# Shear modulus and band gap of crystals that contain bismuth

Calculations with PBE+D3 in SIESTA gave the shear modulus and band gap of 6 crystals that contain bismuth shown in the table.

| crystal | shear modulus (GPa) | band gap (eV) |
|---|---|---|
| LiBiO3 (R-3c) | 53.9 | 0.33 |
| LiBiO3 (R-3) | 27.2 | 0.84 |
| BiSbTe2Se (R3m) | 24.9 | 0.23 |
| Bi2IBrO2 (P4mm) | 23.0 | 1.47 |
| In2Ag3BiO6 (C2/m) | 21.5 | 1.73 |
| BiAsF10 (P4/m) | 14.1 | 1.57 |

Of all entries, LiBiO3 (R-3c) has the highest shear modulus, at 53.9 GPa, and BiAsF10 the lowest, at 14.1 GPa. The data show a general tendency for shear modulus to fall as band gap rises. LiBiO3 (R-3c) and BiSbTe2Se do not follow this tendency. The band gap of LiBiO3 (R-3c) is larger (0.33 eV vs. 0.23 eV), yet its shear modulus is higher than that of BiSbTe2Se (53.9 GPa vs. 24.9 GPa).